Crystals of space group R3 that contain selenium: formation energy and lattice parameter a

Calculated with PBEsol in Quantum ESPRESSO: formation energy and lattice parameter a for 12 crystals of space group R3 that contain selenium.

| crystal | formation energy (eV/atom) | a (Å) |
|---|---|---|
| Sc2GaInSe6 | -1.01 | 6.72 |
| Al3GaSe6 | -0.70 | 6.42 |
| Mg2HfGeSe6 | -0.85 | 6.65 |
| Mg2TiGeSe6 | -0.80 | 6.55 |
| Mg4SiGe3Se12 | -0.52 | 6.58 |
| AlGaIn2Se6 | -0.53 | 6.67 |
| ScAlGaInSe6 | -0.81 | 6.63 |
| AlGa2InSe6 | -0.51 | 6.57 |
| Mg4Si3GeSe12 | -0.56 | 6.53 |
| Cr2GaCuSe6 | -0.36 | 6.35 |
| Cr2InCuSe6 | -0.35 | 6.42 |
| Cr2AlCuSe6 | -0.45 | 6.24 |

- On the whole, lattice parameter a runs against formation energy: the higher the formation energy, the smaller the lattice parameter a, with exceptions.
- Compare AlGa2InSe6 and Al3GaSe6. AlGa2InSe6 has a higher formation energy (-0.51 eV/atom vs -0.70 eV/atom), but its lattice parameter a is larger: 6.57 Å vs 6.42 Å.
- In the series Cr2AlCuSe6 6.24 Å, Cr2GaCuSe6 6.35 Å, Cr2InCuSe6 6.42 Å, one element moves down its group and lattice parameter a increases at every step.
- The 3 crystals that contain chromium have a mean lattice parameter a of 6.34 Å, the rest 6.59 Å.
- The largest lattice parameter a belongs to Sc2GaInSe6 (6.72 Å), the smallest lattice parameter a to Cr2AlCuSe6 (6.24 Å).